Results for films that contain rubidium: ionisation energy, mean nearest-neighbour distance, band gap and surface energy

Listed here are the ionisation energy, mean nearest-neighbour distance, band gap and surface energy of 16 films that contain rubidium. Each value was computed with r2SCAN in VASP.

\begin{tabular}{lrrrrrr}
\hline
crystal & crystal structure & film & ionisation energy (eV) & mean nearest-neighbour distance (Å) & band gap (eV) & surface energy (J/m²) \\
\hline
RbAsF6(11-20) & R-3 & 3.8 Å & 9.69 & 1.88 & 6.7 & 0.13 \\
RbO(100) & Immm & 10.4 Å & 2.13 & 2.15 & 1.5 & 0.46 \\
RbBSe3(001) & P2\_1/c & 11.9 Å & 4.92 & 2.32 & 1.9 & 0.31 \\
RbNaF2(110) & P4/mmm & 7.9 Å & 5.76 & 2.44 & 5.2 & 0.05 \\
Rb2PdCl6(111) & Fm-3m & 17.1 Å & 7.01 & 2.59 & 1.5 & 0.10 \\
Rb2SnCl6(111) & Fm-3m & 5.8 Å & 7.25 & 2.66 & 3.5 & 0.09 \\
RbYS2(11-20) & R-3m & 8.2 Å & 4.70 & 2.81 & 2.9 & 0.66 \\
RbAuI3(010) & C2/m & 11.8 Å & 6.15 & 2.85 & 1.0 & 0.13 \\
Rb2SnBr6(111) & Fm-3m & 12.3 Å & 6.64 & 2.86 & 1.9 & 0.07 \\
Rb2PtI6(111) & Fm-3m & 6.4 Å & 5.77 & 2.94 & 1.2 & 0.07 \\
RbInTe2(101) & I4/mcm & 11.3 Å & 4.90 & 2.99 & 1.7 & 0.32 \\
RbK2Cl3(010) & Immm & 12.7 Å & 6.42 & 3.16 & 5.6 & 0.14 \\
Rb2S(111) & antifluorite & 18.1 Å & 3.00 & 3.36 & 2.2 & 0.18 \\
Rb2ICl(110) & P4/mmm & 5.8 Å & 5.60 & 3.39 & 4.5 & 0.15 \\
RbBr(110) & rock salt & 7.4 Å & 5.55 & 3.41 & 4.3 & 0.23 \\
RbKIBr(110) & P4/mmm & 3.5 Å & 5.89 & 3.50 & 4.8 & 0.13 \\
\hline
\end{tabular}

The surface energy is highest for RbYS2(11-20) (0.66 J/m²) and lowest for RbNaF2(110) (0.05 J/m²). In general, the higher the surface energy, the lower the ionisation energy. One exception is RbAsF6(11-20) against RbNaF2(110). RbAsF6(11-20) has the higher surface energy (0.13 J/m² against 0.05 J/m²), but its ionisation energy is higher: 9.69 eV against 5.76 eV.